# Films that contain phosphorus: mean nearest-neighbour distance, electron affinity and ionisation energy

The table that follows gathers 12 films that contain phosphorus together with their mean nearest-neighbour distance, electron affinity and ionisation energy. The values are not measured but calculated, with PBE as implemented in VASP.

```
crystal             crystal structure                     film  mean nearest-neighbour distance (Å)  electron affinity (eV)  ionisation energy (eV)
Li2ZnCdP2(11-20)                  R3m                    8.4 Å                                2.479                   3.115                    4.21
In3SbP2(110)                        –  13 Å, Sb at the surface                                2.591                   3.900                    4.28
Ta2AsP(010)                      Imm2                    3.4 Å                                2.463                   4.742                    4.80
Ga5SbAs2P2(11-20)                 R3m                    8.1 Å                                2.429                   3.952                    4.95
Al4SbAs2P(11-20)                  R3m                    6.1 Å                                2.454                   5.002                    5.12
BP(11-20)                    wurtzite                   14.4 Å                                1.934                   4.411                    5.21
AlInAsP(11-20)                   P3m1                   10.3 Å                                2.455                   3.950                    5.21
Ga2In3As3P2(11-20)                R3m                    4.2 Å                                2.453                   3.627                    5.31
AlInSbP(11-20)                    R3m                    4.3 Å                                2.474                   3.706                    5.34
Al3AsP2(010)                     Imm2                   11.8 Å                                2.375                   4.397                    5.47
AlIn2AsP2(100)                   Imm2                    4.2 Å                                2.412                   3.584                    5.49
Al2InP3(11-20)                   P3m1                    6.0 Å                                2.385                   4.877                    5.51
```

No crystal in the table exceeds In3SbP2(110) in mean nearest-neighbour distance (2.591 Å), and none falls below BP(11-20) (1.934 Å). A larger mean nearest-neighbour distance goes, in most cases, with a lower ionisation energy. Consider AlInSbP(11-20) and Ga5SbAs2P2(11-20). The mean nearest-neighbour distance is 2.474 Å for AlInSbP(11-20) and 2.429 Å for Ga5SbAs2P2(11-20), so AlInSbP(11-20) has the larger mean nearest-neighbour distance. Its ionisation energy, however, is higher: 5.34 eV, as against 4.95 eV.